The basal-plane Drude plasma energy, elastic constant C13, c-axis product of resistivity and mean free path and Poisson's ratio shown in the table for 8 crystals that contain indium are not measured but computed, using PBEsol as implemented in the unnamed plane-wave code.

```
crystal    structure  basal-plane Drude plasma energy (eV)  C13 (GPa)  c-axis product of resistivity and mean free path (×10⁻¹⁶ Ω m²)  Poisson's ratio
InAuPd2         P3m1                                   5.6      129.0                                                          14.438             0.41
In2Ni2Au        P3m1                                   6.3       73.9                                                          17.077             0.35
In2Ni3Au      P6/mmm                                   4.3       69.3                                                           7.712             0.34
In4NiAg       P4/mmm                                   7.2       60.2                                                          12.513             0.34
In3NiAg         P3m1                                   5.7       49.8                                                          20.739             0.32
In2Ni3Cu       P-6m2                                   3.7       75.0                                                          10.375             0.31
Y3Mg2In        P-3m1                                   2.6       16.3                                                          21.265             0.26
SrMg2InSn       I4mm                                   4.6       23.3                                                          48.560             0.22
```

The two ends of the table in Poisson's ratio are InAuPd2, with 0.41, and SrMg2InSn, with 0.22, the former having the highest Poisson's ratio and the latter the lowest Poisson's ratio. Crystals with a higher Poisson's ratio tend to have a higher elastic constant C13 as well, although this is a tendency rather than a strict rule.

Compare In4NiAg with In2Ni3Cu: In4NiAg has the higher Poisson's ratio, 0.34 against 0.31, while its elastic constant C13 of 60.2 GPa is lower than the 75.0 GPa of In2Ni3Cu. A mean Poisson's ratio of 0.37 is found for the 3 crystals that contain gold, against 0.29 for all the rest.